Crystals with the zinc-blende structure: calculated band gaps

Using FLEUR with revPBE, we computed the band gaps of 18 crystals with the zinc-blende structure, and the table reports the results. All structures used here were relaxed beforehand with PBE. Unlike the other columns, the mean atomic mass is fixed by the formula and was not calculated.

\begin{tabular}{lrr}
\hline
crystal & band gap (eV) & mean atomic mass (u) \\
\hline
AgCl & 1.5 & 71.66 \\
SiGe & 0.7 & 50.36 \\
ZnS & 2.1 & 48.72 \\
TlF & 3.3 & 111.69 \\
GaP & 1.7 & 50.35 \\
CaSi & 0.0 & 34.08 \\
CdS & 1.2 & 72.23 \\
AgI & 1.5 & 117.39 \\
CdTe & 0.7 & 120.00 \\
HgTe & 0.0 & 164.09 \\
TiGe & 0.3 & 60.25 \\
TaGe & 0.0 & 126.79 \\
SiC & 1.4 & 20.05 \\
PtGe & 0.0 & 133.86 \\
AgBr & 1.3 & 93.89 \\
TlCl & 3.4 & 119.91 \\
GeSn & 0.0 & 95.67 \\
TlBr & 3.1 & 142.14 \\
\hline
\end{tabular}

In the series TlF 3.3 eV, TlCl 3.4 eV, TlBr 3.1 eV, only one element changes, moving down a group of the periodic table, but the band gap does not change in one direction throughout. The data give no clear sign that the band gap depends on the mean atomic mass. The mean atomic mass hardly distinguishes CdTe from TlCl, with 120.00 u and 119.91 u. Their band gaps, however, are 0.7 eV and 3.4 eV. A mean band gap of 3.3 eV is found for the 3 crystals that contain thallium, compared with 0.8 eV for the rest.

Calculations with revPBE usually underestimate band gaps relative to measurement.